**Crystals that contain niobium compared by Debye temperature, longitudinal speed of sound and formation energy**

For 9 crystals that contain niobium, the table gives Debye temperature, longitudinal speed of sound and formation energy. Everything in it was computed with PBEsol in VASP 6.6.1.

| crystal | structure | elastic Debye temperature (K) | longitudinal speed of sound (km/s) | formation energy (eV/atom) |
|---|---|---|---|---|
| NbWSi2 | Immm | 395 | 5.754 | -0.134 |
| NbSe | NiAs type | 410 | 5.794 | -0.673 |
| HfNbV2N4 | P3m1 | 694 | 7.813 | -1.373 |
| Nb2SiS | P6_3/mmc | 442 | 6.487 | -0.620 |
| TaNbMo2 | Cmmm | 346 | 5.408 | -0.095 |
| Nb2AsP | Imm2 | 498 | 6.717 | -0.921 |
| Nb3W | P2/m | 261 | 4.915 | -0.029 |
| TaNbBi2 | Imm2 | 232 | 3.852 | 0.377 |
| TaNb2CN2 | Amm2 | 665 | 7.619 | -1.030 |

The highest formation energy here belongs to TaNbBi2, at 0.377 eV/atom. The lowest formation energy belongs to HfNbV2N4, at -1.373 eV/atom. Going up in longitudinal speed of sound, the formation energy mostly goes down: a higher longitudinal speed of sound tends to come with a lower formation energy. Nb2SiS and NbSe go against it. The longitudinal speed of sound of Nb2SiS is higher than that of NbSe (6.487 km/s and 5.794 km/s), but the formation energy of Nb2SiS is higher: -0.620 eV/atom compared with -0.673 eV/atom.